Listed below are 13 crystals of space group Pmm2 with their Young's modulus and volume per atom, as computed with SevenNet-0 in SevenNet.

```
crystal,Young's modulus (GPa),volume per atom (Å³)
ZnCd2TeSeS,37.5,28.443
BaSrTiPbO6,129.5,14.768
Al5InAs6,76.3,24.411
AlGa3Sb2As2,50.5,26.740
Ba4ZrTi2SnO12,179.3,14.376
Fe2CoNiPt3Rh,163.2,13.363
BaSrZrTiO6,178.3,14.122
Ni3Ag3Sn2,54.1,16.123
Fe3Co4Pd4Pt,132.1,13.228
CsLiTa2O6,56.0,19.209
WMoSiN,145.4,13.205
K2In2TeSO2,16.3,27.529
Co2Ni2PdPt3,178.8,13.418
```

The Young's modulus ranges from 16.3 GPa for K2In2TeSO2 to 179.3 GPa for Ba4ZrTi2SnO12. The table shows a tendency for the Young's modulus and the volume per atom to vary in opposite directions.

Contrary to this tendency, the volume per atom of Ba4ZrTi2SnO12 (14.376 Å³) is larger than that of Fe3Co4Pd4Pt (13.228 Å³), even though the Young's modulus of Ba4ZrTi2SnO12 (179.3 GPa) is higher than that of Fe3Co4Pd4Pt (132.1 GPa). The tendency is also not followed by Co2Ni2PdPt3 relative to WMoSiN: with a higher Young's modulus (178.8 GPa as opposed to 145.4 GPa), Co2Ni2PdPt3 has a larger volume per atom (13.418 Å³ as opposed to 13.205 Å³). The 3 crystals that contain barium have a mean Young's modulus of 162.4 GPa, the others a mean of 91.0 GPa.